Comparing density, volume per atom and formation energy in crystals of space group Pc

Using VASP with r2SCAN, the density, volume per atom and formation energy were calculated for 15 crystals of space group Pc. The table below shows what came out. The mean atomic mass is given for reference. It follows from the formula and is not something the calculations produce.

| crystal | mean atomic mass (u) | density (g/cm³) | volume per atom (Å³) | formation energy (eV/atom) |
|---|---|---|---|---|
| Na2MgSiO4 | 20 | 2.690 | 12.5 | -2.72 |
| ZnAg2SiO4 | 47 | 5.955 | 13.0 | -1.63 |
| ScTaO4 | 48 | 7.351 | 10.9 | -3.48 |
| ScIn3O6 | 49 | 6.626 | 12.2 | -2.32 |
| ZnAg2SiS4 | 55 | 4.364 | 20.8 | -0.62 |
| ZrWS4 | 67 | 5.777 | 19.3 | -0.97 |
| Cu3AsSe4 | 73 | 5.733 | 21.1 | -0.15 |
| TaNbN2 | 75 | 11.556 | 10.8 | -1.33 |
| HfTa2NbV2C4 | 78 | 10.640 | 12.2 | -0.67 |
| TaNbW2Si6Ge2 | 80 | 9.200 | 14.4 | -0.27 |
| TaNbP2 | 84 | 8.801 | 15.8 | -1.06 |
| Ga2Cu2Te3S | 85 | 5.671 | 24.9 | -0.40 |
| TaNbAs2 | 106 | 10.062 | 17.5 | -0.72 |
| Ag4TeSe | 106 | 8.095 | 21.8 | -0.10 |
| ZrWTe4 | 131 | 7.716 | 28.2 | -0.22 |

Among these crystals, the volume per atom is largest for ZrWTe4, where it reaches 28.2 Å³. It is smallest for TaNbN2, at 10.8 Å³. There is a tendency in the table: where the volume per atom is larger, the formation energy is usually higher as well. It is a tendency, not a strict law, so some crystals may not follow it. One exception is given by Na2MgSiO4 and TaNbN2, with values of volume per atom of 12.5 Å³ and 10.8 Å³ and values of formation energy of -2.72 eV/atom and -1.33 eV/atom. Here the crystal with the larger volume per atom, Na2MgSiO4, has the lower formation energy. Taking the mean volume per atom over the 3 crystals that contain tellurium gives 25.0 Å³. For the remaining crystals, the mean is 15.0 Å³. Consider the series TaNbN2 10.8 Å³, TaNbP2 15.8 Å³, TaNbAs2 17.5 Å³. Only one element changes here, each time to the next one down the same group, and the volume per atom goes up at each step. ScTaO4 and TaNbN2 have nearly the same volume per atom, 10.9 Å³ and 10.8 Å³, but their formation energy differs clearly: -3.48 eV/atom against -1.33 eV/atom.